For 15 silver-doped crystals, the change in volume per atom, distance to the site's neighbours and substitution energy were calculated with PET-OMat-S using UPET 0.3.1 and are given below.

| crystal | crystal structure | defect | change in volume (%) | mean distance to neighbours (Å) | substitution energy (eV) |
|---|---|---|---|---|---|
| Al2Pt | I4/mmm | Ag-doped, +1% biaxial strain in the (001) plane, cell of 24 atoms | 0.55 | 2.6751 | 2.48 |
| Cu | fcc | Ag-doped, cell of 27 atoms | 2.01 | 2.6144 | 0.46 |
| Al2CdSO3 | R-3m | Ag-doped, cell of 28 atoms | -0.30 | 2.2588 | 1.80 |
| Al5Cd2 | I4/mmm | Ag-doped, cell of 35 atoms | -0.97 | 3.0046 | -0.33 |
| Zn2SiSnO6 | R3 | Ag-doped, cell of 40 atoms | 2.76 | 2.1888 | 3.37 |
| CaZnNiP2 | I-4m2 | Ag-doped, cell of 25 atoms | 7.07 | 2.6061 | 0.99 |
| Si3GeO8 | C2 | Ag-doped, cell of 24 atoms | 2.02 | 1.9888 | 11.12 |
| NaZnSb | P4/nmm | Ag-doped, cell of 24 atoms | -0.32 | 2.8785 | 0.11 |
| Ta3Au | Pm-3n | Ag-doped, cell of 32 atoms | 0.06 | 2.9253 | 1.20 |
| Pt2Si | I4/mmm | Ag-doped, cell of 24 atoms | 0.84 | 2.7471 | 1.61 |
| PtRu | P4/mmm | Ag-doped, −1.6% biaxial strain in the (001) plane, cell of 32 atoms | 0.74 | 2.7844 | 0.32 |
| Mg4GaBi | R-3m | Ag-doped, cell of 24 atoms | -0.86 | 3.0732 | 0.07 |
| KHgSb | P-6m2 | Ag-doped, cell of 24 atoms | -1.58 | 2.7451 | 0.18 |
| MgF2 | P4_2/mnm | Ag-doped, −2.4% biaxial strain in the (001) plane, cell of 24 atoms | 3.81 | 2.2024 | 7.84 |
| MgZn2 | cubic Laves | Ag-doped, cell of 24 atoms | 0.81 | 2.6745 | -0.19 |

As a rule, crystals whose distance to the site's neighbours is larger have a smaller change in volume per atom. The tendency is not followed by Ag-doped Pt2Si and Ag-doped Al2CdSO3. Although the distance to the site's neighbours of Ag-doped Pt2Si is larger (2.7471 Å against 2.2588 Å), its change in volume per atom is larger than that of Ag-doped Al2CdSO3 (0.84 % against -0.30 %). Although the distance to the site's neighbours is almost equal for Ag-doped Cu (2.6144 Å) and Ag-doped CaZnNiP2 (2.6061 Å), the change in volume per atom differs markedly, being 2.01 % and 7.07 % respectively. Neutral defects are assumed throughout, and their energies are referred to the pure elements, with which atoms are exchanged.